### Crystals that contain titanium: electron–phonon coupling constant, elastic constant C11 and elastic constant C33

Below are electron–phonon coupling constant, elastic constant C11 and elastic constant C33 for 7 crystals that contain titanium. They come from calculations with PBEsol, carried out in the unnamed code. It should be kept in mind that calculations like these do not show which of the crystals can be made. Some have so far been described only on paper.

| crystal | structure | electron–phonon coupling λ | C11 (GPa) | C33 (GPa) |
|---|---|---|---|---|
| Ti2TaC2N | P-3m1 | 0.54 | 581.98 | 548.08 |
| ZrHf2TiN4 | I-4m2 | 0.80 | 609.37 | 600.45 |
| Ti4InGeC2 | P-6m2 | 0.23 | 306.75 | 287.09 |
| TiIr2W | P4/mmm | 0.73 | 534.14 | 456.81 |
| Ti3TaAl2N2 | P3m1 | 0.29 | 330.33 | 322.37 |
| Ti2AlN | P6_3/mmc | 0.27 | 330.33 | 304.95 |
| Ti2GaN | R3m | 0.28 | 328.21 | 310.71 |

The electron–phonon coupling constant is largest for ZrHf2TiN4, with 0.80, and smallest for Ti4InGeC2, with 0.23. There is a tendency for elastic constant C33 and electron–phonon coupling constant to go up together, with some exceptions. The tendency does not hold for Ti2TaC2N and TiIr2W. Although Ti2TaC2N has the higher elastic constant C33, 548.08 GPa compared with 456.81 GPa, its electron–phonon coupling constant of 0.54 is smaller than the 0.73 of TiIr2W.